For 16 films with (11-20) faces, the band gap, surface energy and electron affinity were calculated with PBE, using Quantum ESPRESSO, and the results are collected in the following table.

| crystal | crystal structure | film | band gap (eV) | surface energy (J/m²) | electron affinity (eV) |
|---|---|---|---|---|---|
| Al3Ga2As5(11-20) | R3m | 6.1 Å | 0.33 | 0.688 | 4.9 |
| GaIn4Sb3As2(11-20) | R3m | 6.8 Å | 0.42 | 0.352 | 4.3 |
| AlInCu2O4(11-20) | P-3m1 | 7.8 Å | 0.29 | 0.680 | 4.2 |
| YAgF4(11-20) | R-3m | 6.0 Å | 2.57 | 0.333 | 4.2 |
| Al3GaSb4(11-20) | R3m | 8.8 Å | 0.76 | 0.516 | 4.0 |
| CdPb3S4(11-20) | R-3m | 10.4 Å | 0.76 | 0.322 | 4.0 |
| Al4C3(11-20) | R-3m | 8.4 Å | 0.98 | 1.810 | 3.8 |
| Zn5TeSe2S2(11-20) | R3m | 6.1 Å | 2.06 | 0.278 | 3.7 |
| GaInAsN(11-20) | P3m1 | 3.8 Å | 1.68 | 0.372 | 3.6 |
| MgCdS2(11-20) | P3m1 | 4.1 Å | 2.88 | 0.362 | 3.6 |
| CaMg2Bi2(11-20) | P-3m1 | 9.6 Å | 0.63 | 0.507 | 3.5 |
| TiSiC2(11-20) | P6_3mc | 8.0 Å | 0.91 | 1.772 | 3.4 |
| Zn5Te2Se2S(11-20) | R3m | 4.1 Å | 2.45 | 0.170 | 3.3 |
| BN(11-20) | wurtzite | 11.5 Å | 4.01 | 2.194 | 2.7 |
| CuScO2(11-20) | P6_3/mmc | 8.1 Å | 2.17 | 0.992 | 2.1 |
| La3LuO6(11-20) | P3m1 | 3.9 Å | 2.71 | 0.805 | 1.5 |

As the electron affinity increases, the band gap mostly decreases. Not every pair follows this pattern. For YAgF4(11-20) the electron affinity is 4.2 eV and for CaMg2Bi2(11-20) it is 3.5 eV, so YAgF4(11-20) has the larger electron affinity, yet the band gap of YAgF4(11-20), 2.57 eV, is larger than the 0.63 eV of CaMg2Bi2(11-20). Likewise, MgCdS2(11-20) has a larger electron affinity than CuScO2(11-20), 3.6 eV as opposed to 2.1 eV, but its band gap of 2.88 eV is larger than that of CuScO2(11-20), which is 2.17 eV. For the 3 crystals that contain oxygen, the electron affinity averages 2.6 eV, against 3.8 eV for the other crystals. The electron affinity ranges from 1.5 eV for La3LuO6(11-20) to 4.9 eV for Al3Ga2As5(11-20).